Calculations with MS2 in VASP give the minimum direct gap and effective electron mass of the 12 crystals of three elements shown in the table. All structures are those obtained by prior relaxation with PBE+D3(BJ).

```
crystal   structure  minimum direct gap (eV)  electron mass (mₑ)
ScAlO3         P3m1                    3.918               0.439
LuAlO3         P3m1                    3.452               0.360
YAlO3          P3m1                    3.353               0.380
AlBN2         P-6m2                    2.781               0.800
CdPbI4         P2/m                    2.747               0.533
MgHgI4       P2_1/m                    1.911               0.356
PtSnS4         C2/m                    1.543               0.420
WMoS4         P-6m2                    1.540               0.559
ZrTiI8           P2                    1.401               2.824
W2TeSe3        P3m1                    1.216               0.448
Mo2Se3S       P-6m2                    0.905               0.667
GeSn2Se6        R-3                    0.716               0.275
```

The minimum direct gap ranges from 0.716 eV for GeSn2Se6 to 3.918 eV for ScAlO3. The effective electron mass of these crystals shows no clear dependence on their minimum direct gap. Averaged over the 3 crystals that contain oxygen, the minimum direct gap is 3.574 eV, compared with 1.640 eV for the rest.